Calculations with PBE+D3 in SIESTA 5.4.2 gave band gaps for 7 crystals that contain sulfur. The results are listed below. Before these calculations, the structures had been relaxed with LDA. The mean atomic mass comes from the formula, not from the calculations.

```
crystal   structure  mean atomic mass (u)  band gap (eV)
Hg8SeS7        P3m1                119.26           0.00
Cd8SeS7        P3m1                 75.17           1.12
NaLuS2         R-3m                 65.52           2.01
In2S3           R-3                 65.16           0.73
Zn5Se2S3        R3m                 58.10           1.98
Zn8SeS7        P3m1                 51.65           2.22
Mg8SeS7        P3m1                 31.11           3.03
```

A larger band gap mostly goes with a lower mean atomic mass. Compare Cd8SeS7 and In2S3. For Cd8SeS7, the band gap is 1.12 eV, for In2S3 it is 0.73 eV. So the band gap of Cd8SeS7 is larger. But the mean atomic mass of Cd8SeS7, 75.17 u, is higher than that of In2S3, 65.16 u. The band gap is largest for Mg8SeS7 (3.03 eV) and smallest for Hg8SeS7 (0.00 eV). PBE+D3 usually gives band gaps below the measured values.